The table below gives the surface energy and mean nearest-neighbour distance of 11 films with (010) faces, as calculated with MEAM in LAMMPS.

```json
[
  {"crystal": "Fe3CoNi2(010)", "crystal structure": "C2/m", "film": "3.6 Å", "surface energy (J/m²)": 2.071, "mean nearest-neighbour distance (Å)": 2.4014},
  {"crystal": "Fe2Co(010)", "crystal structure": "Fmmm", "film": "9.9 Å", "surface energy (J/m²)": 2.271, "mean nearest-neighbour distance (Å)": 2.4292},
  {"crystal": "Ni2Pt(010)", "crystal structure": "P2_1/m", "film": "5.3 Å", "surface energy (J/m²)": 1.952, "mean nearest-neighbour distance (Å)": 2.4302},
  {"crystal": "MnFe2Co(010)", "crystal structure": "Imm2", "film": "8.1 Å", "surface energy (J/m²)": 2.123, "mean nearest-neighbour distance (Å)": 2.4379},
  {"crystal": "MnFe3(010)", "crystal structure": "Cmmm", "film": "4.0 Å", "surface energy (J/m²)": 2.138, "mean nearest-neighbour distance (Å)": 2.4402},
  {"crystal": "Ni3Pd(010)", "crystal structure": "P2_1/m", "film": "7.2 Å", "surface energy (J/m²)": 1.850, "mean nearest-neighbour distance (Å)": 2.4924},
  {"crystal": "NiCu2(010)", "crystal structure": "Immm", "film": "7.2 Å", "surface energy (J/m²)": 1.512, "mean nearest-neighbour distance (Å)": 2.4936},
  {"crystal": "Fe3Pd(010)", "crystal structure": "Cmmm", "film": "6.3 Å", "surface energy (J/m²)": 1.716, "mean nearest-neighbour distance (Å)": 2.4972},
  {"crystal": "Cu2Pt(010)", "crystal structure": "P2_1/m", "film": "6.8 Å", "surface energy (J/m²)": 1.764, "mean nearest-neighbour distance (Å)": 2.5156},
  {"crystal": "Ni2Pd(010)", "crystal structure": "Immm", "film": "7.0 Å", "surface energy (J/m²)": 1.819, "mean nearest-neighbour distance (Å)": 2.5283},
  {"crystal": "MgAl5(010)", "crystal structure": "C2/m", "film": "8.8 Å", "surface energy (J/m²)": 0.797, "mean nearest-neighbour distance (Å)": 2.7862}
]
```

A tendency can be seen for the mean nearest-neighbour distance to be smaller where the surface energy is higher. Against this tendency, Ni2Pd(010) has a higher surface energy than NiCu2(010) (1.819 J/m² against 1.512 J/m²) and still a larger mean nearest-neighbour distance (2.5283 Å against 2.4936 Å). The tendency is also broken by MnFe3(010) and Fe3CoNi2(010). Although a higher surface energy is found for MnFe3(010) (2.138 J/m², compared with 2.071 J/m² for Fe3CoNi2(010)), its mean nearest-neighbour distance, 2.4402 Å, is larger than the 2.4014 Å of Fe3CoNi2(010). Of all crystals listed, Fe2Co(010) has the highest surface energy, at 2.271 J/m², and MgAl5(010) the lowest, at 0.797 J/m².